Calculated with PBE in CP2K, the band gaps of 7 crystals that contain oxygen are set out below. All crystal structures were relaxed beforehand with PBEsol. The column of mean atomic mass follows directly from each formula rather than from the calculations. Measured band gaps are usually larger than those calculated with PBE.

\begin{tabular}{lrr}
\hline
crystal & band gap (eV) & mean atomic mass (u) \\
\hline
YHO2 (Pnma) & 5.1 & 30.48 \\
Ca3Nb2SnO9 (P-3m1) & 1.7 & 37.92 \\
ZrHfTi2O8 (C222) & 2.2 & 41.12 \\
HfZn2GeO6 (R3) & 3.1 & 47.79 \\
TaNb3O8 (Cmmm) & 0.0 & 48.97 \\
Sr3NbO4 (Pm-3m) & 0.0 & 52.47 \\
Ba3Nb2SnO9 (P4/mmm) & 0.0 & 57.37 \\
\hline
\end{tabular}

For the 4 crystals that contain niobium, the band gap averages 0.4 eV. The remaining entries average 3.5 eV. The mean atomic masses and band gaps broadly run in opposite directions: crystals with a higher mean atomic mass mostly show a smaller band gap. HfZn2GeO6 is an exception: its mean atomic mass is higher than that of Ca3Nb2SnO9 (47.79 u against 37.92 u), yet its band gap is larger (3.1 eV against 1.7 eV).